Using FLEUR with PBE, we calculated the net spin moments per atom of 6 crystals of space group Pmm2. The results are tabulated here. All structures had previously been relaxed at the PBEsol level. No calculation enters the mean atomic mass, which is fixed by the formula.

<table>
<tr><th>crystal</th><th>net moment per atom (μB)</th><th>mean atomic mass (u)</th></tr>
<tr><td>MnCoCu5Pd</td><td>0.644</td><td>67.3</td></tr>
<tr><td>Fe2CoNi</td><td>1.736</td><td>57.3</td></tr>
<tr><td>MnAg3</td><td>1.003</td><td>94.6</td></tr>
<tr><td>CoCu2Pt2Rh</td><td>0.501</td><td>113.2</td></tr>
<tr><td>MnFeCoNi5</td><td>1.296</td><td>57.9</td></tr>
<tr><td>Co3Cu2AgSn2</td><td>0.392</td><td>81.1</td></tr>
</table>

A higher mean atomic mass mostly goes with a smaller net spin moment per atom, though not in every case. This does not hold for MnAg3 and MnCoCu5Pd: MnAg3 has the higher mean atomic mass (94.6 u against 67.3 u), but its net spin moment per atom is larger (1.003 μB against 0.644 μB). Among all entries, Fe2CoNi has the largest net spin moment per atom at 1.736 μB, while Co3Cu2AgSn2 has the smallest at 0.392 μB. A mean net spin moment per atom of 0.512 μB is found for the 3 crystals that contain copper. The remaining crystals average 1.345 μB.